The table below lists the substitution energy, distance to the site's neighbours and change in volume per atom of 9 point defects in crystals that contain tungsten, calculated with SevenNet-0 in SevenNet.

```json
[
  {"crystal": "WSiC2", "crystal structure": "P6_3mc", "defect": "Cr-doped, cell of 32 atoms", "substitution energy (eV)": -0.5, "mean distance to neighbours (Å)": 2.00, "change in volume (%)": -1.8},
  {"crystal": "Hf4WC5", "crystal structure": "R-3m", "defect": "Ta-doped, cell of 30 atoms", "substitution energy (eV)": 0.6, "mean distance to neighbours (Å)": 2.26, "change in volume (%)": -0.5},
  {"crystal": "CoWSi4", "crystal structure": "P4/mmm", "defect": "Mn-doped, cell of 24 atoms", "substitution energy (eV)": 0.0, "mean distance to neighbours (Å)": 2.36, "change in volume (%)": -0.6},
  {"crystal": "W2MoSi6", "crystal structure": "C222", "defect": "Nb-doped, cell of 36 atoms", "substitution energy (eV)": -0.2, "mean distance to neighbours (Å)": 2.67, "change in volume (%)": 0.8},
  {"crystal": "HfTiW2Si4", "crystal structure": "Pm", "defect": "Ge-doped, cell of 32 atoms", "substitution energy (eV)": 0.4, "mean distance to neighbours (Å)": 2.68, "change in volume (%)": 0.6},
  {"crystal": "Al10WMo", "crystal structure": "P312", "defect": "Ga-doped, cell of 36 atoms", "substitution energy (eV)": 0.2, "mean distance to neighbours (Å)": 2.80, "change in volume (%)": 0.0},
  {"crystal": "WMo", "crystal structure": "Pmm2", "defect": "Zr-doped, cell of 32 atoms", "substitution energy (eV)": 0.2, "mean distance to neighbours (Å)": 2.84, "change in volume (%)": 0.7},
  {"crystal": "WGe2", "crystal structure": "Immm", "defect": "Hf-doped, +0.8% biaxial strain in the (100) plane, cell of 27 atoms", "substitution energy (eV)": -1.0, "mean distance to neighbours (Å)": 2.84, "change in volume (%)": 1.5},
  {"crystal": "TiAl6W", "crystal structure": "C2/m", "defect": "In-doped, cell of 24 atoms", "substitution energy (eV)": 1.1, "mean distance to neighbours (Å)": 2.88, "change in volume (%)": 2.2}
]
```

The change in volume per atom was largest for In-doped TiAl6W (2.2 %) and smallest for Cr-doped WSiC2 (−1.8 %). There was a general trend in the table for the distance to the site's neighbours to be larger when the change in volume per atom was larger. Nb-doped W2MoSi6 and Ga-doped Al10WMo went against the tendency. The change in volume per atom was larger for Nb-doped W2MoSi6 (0.8 %) than for Ga-doped Al10WMo (0.0 %), while the distance to the site's neighbours of Nb-doped W2MoSi6 (2.67 Å) was smaller than that of Ga-doped Al10WMo (2.80 Å).

The defects were neutral, and their energies are for atoms exchanged with the pure elements.